# C-axis lattice thermal conductivity at 300 K, linear thermal expansion coefficient at 300 K, transverse speed of sound and Poisson's ratio for crystals that contain indium

For 6 crystals that contain indium, the table gives the c-axis lattice thermal conductivity at 300 K, linear thermal expansion coefficient at 300 K, transverse speed of sound and Poisson's ratio, as calculated with PET-OMAD-S in UPET 0.3.1.

| crystal | c-axis lattice thermal conductivity at 300 K (W/(m K)) | linear thermal expansion at 300 K (×10⁻⁶/K) | transverse speed of sound (km/s) | Poisson's ratio |
|---|---|---|---|---|
| ScInN2 (P-4m2) | 37 | 3 | 2.864 | 0.357 |
| InAlN2 (P3m1) | 61 | 3 | 3.598 | 0.307 |
| AlIn3P4 (P3m1) | 23 | 5 | 2.735 | 0.300 |
| Sc2InN3 (P-3m1) | 9 | 9 | 4.416 | 0.256 |
| YSc2InN4 (R-3m) | 7 | 10 | 4.382 | 0.236 |
| KInSe2 (I4/mcm) | 3 | 36 | 1.632 | 0.259 |

C-axis lattice thermal conductivity at 300 K and linear thermal expansion coefficient at 300 K mostly run opposite: a higher c-axis lattice thermal conductivity at 300 K usually means a smaller linear thermal expansion coefficient at 300 K.